**Table of density of states near the Fermi level, surface energy, work function and mean nearest-neighbour distance for films with (101) faces**

The values of density of states near the Fermi level, surface energy, work function and mean nearest-neighbour distance in this table are calculated, not measured. They come from r2SCAN runs in the unnamed code for 11 films with (101) faces.

| crystal | crystal structure | film | DOS within 0.2 eV of the Fermi level (states/eV per atom) | surface energy (J/m²) | work function (eV) | mean nearest-neighbour distance (Å) |
|---|---|---|---|---|---|---|
| Th2Cu(101) | I4/mcm | 8.9 Å | 1.23 | 1.3 | 3.16 | 2.9021 |
| Th2Al(101) | I4/mcm | 4.5 Å | 1.51 | 1.3 | 3.20 | 3.0535 |
| Th3Ge2(101) | P4/mbm | 7.3 Å | 0.84 | 1.5 | 3.23 | 2.8990 |
| V5S4(101) | I4/m | 8.8 Å | 0.66 | 1.6 | 3.79 | 2.3114 |
| Ba2LuCu3O6(101) | P4/mmm | 3.6 Å | 1.07 | 1.0 | 3.86 | 1.9949 |
| V8Au(101) | I4/mmm | 5.8 Å | 1.47 | 2.7 | 3.86 | 2.4185 |
| TiCu(101) | P4/nmm | 13.8 Å | 0.71 | 2.4 | 4.39 | 2.5577 |
| TaMoN(101) | P4/nmm | 5.7 Å | 0.69 | 3.5 | 4.55 | 2.1042 |
| Ni4Mo(101) | I4/m | 8.9 Å | 0.99 | 3.0 | 4.76 | 2.4287 |
| TiAu4(101) | I4/m | 10.1 Å | 0.58 | 1.5 | 5.06 | 2.7364 |
| VO2(101) | P4_2/mnm | 4.8 Å | 0.22 | 1.0 | 5.36 | 1.7690 |

- The work function tends to fall as the density of states near the Fermi level rises. Some crystals do not follow this.
- Ni4Mo(101) has a higher density of states near the Fermi level than V5S4(101), at 0.99 states/eV per atom against 0.66 states/eV per atom. Yet its work function is larger, at 4.76 eV against 3.79 eV.
- Th2Al(101) has the highest density of states near the Fermi level in the table, at 1.51 states/eV per atom. VO2(101) has the lowest, at 0.22 states/eV per atom.